**Calculated values: distance to the site's neighbours, density of states near the Fermi level and change in volume per atom of point defects in crystals that contain germanium**

Calculation setup: LDA, code VASP 6.6.1. The table gives distance to the site's neighbours, density of states near the Fermi level and change in volume per atom for 9 point defects in crystals that contain germanium.

| crystal | crystal structure | defect | mean distance to neighbours (Å) | DOS within 0.4 eV of the Fermi level (states/eV per atom) | change in volume (%) |
|---|---|---|---|---|---|
| SiGe2Sn | P3m1 | Sc-doped, cell of 36 atoms | 2.5861 | 0.1 | 0.08 |
| BaMnGe | P4/nmm | 25% Ca | 2.9933 | 0.8 | −8.02 |
| V3Ge | Pm-3n | 16.7% Mo | 2.7316 | 1.1 | 2.56 |
| CdGeBi2 | P-4m2 | 6.25% Sn | 2.9745 | 0.4 | −0.61 |
| WMoSi3Ge | P4mm | 8.33% Zn, +2% biaxial strain in the (001) plane | 2.6696 | 0.3 | 0.71 |
| TaMoSi3Ge | P4mm | 16.7% Zn | 2.6529 | 0.4 | 1.14 |
| Si6GeC5 | Pmm2 | 16.7% Ga | 1.9732 | 0.2 | 2.32 |
| MoSiGe | Pmn2_1 | 25% W | 2.6174 | 0.1 | 0.15 |
| Ge | diamond | 6.25% Al | 2.4341 | 0.2 | 0.46 |

For the 5 entries that contain silicon, the average density of states near the Fermi level comes to 0.2 states/eV per atom, and for the remainder to 0.6 states/eV per atom. There is a positive tendency between distance to the site's neighbours and density of states near the Fermi level. Where the distance to the site's neighbours is larger, the density of states near the Fermi level is mostly higher too. Sc-doped SiGe2Sn and Si6GeC5 with 16.7% Ga do not fit the tendency. The distance to the site's neighbours of Sc-doped SiGe2Sn is larger (2.5861 Å against 1.9732 Å), while its density of states near the Fermi level is lower (0.1 states/eV per atom against 0.2 states/eV per atom). MoSiGe with 25% W and Ge with 6.25% Al are another exception: MoSiGe with 25% W has the larger distance to the site's neighbours (2.6174 Å against 2.4341 Å), yet its density of states near the Fermi level is lower (0.1 states/eV per atom against 0.2 states/eV per atom).